**Table of Debye temperature, density and formation energy: crystals that contain niobium**

We ran optB88-vdW calculations in VASP for 6 crystals that contain niobium, and the table shows the resulting Debye temperature, density and formation energy. Keep in mind that the mean atomic mass comes from the chemical formula, not from the calculations.

```
crystal            elastic Debye temperature (K)  density (g/cm³)  formation energy (eV/atom)  mean atomic mass (u)
NbRe2 (I4/mmm)                             365.7             16.0                      −0.015                   155
TaNbW2 (Heusler)                           294.6             15.7                      −0.080                   160
NbMo2 (I4/mmm)                             414.5              9.5                      −0.104                    95
NbMo (CsCl type)                           383.6              9.3                      −0.132                    94
NbAlRu2 (Heusler)                          481.4              9.0                      −0.655                    81
NbGe2 (I4/mmm)                             476.2              7.9                      −0.215                    79
```

There is a general trend in the table for the mean atomic mass to be lower where the Debye temperature is higher. One exception is NbMo2. Its Debye temperature is higher than that of NbMo (414.5 K against 383.6 K), yet its mean atomic mass is higher (95 u against 94 u). At the upper end of the Debye temperature range is NbAlRu2, with 481.4 K. At the lower end is TaNbW2, with 294.6 K.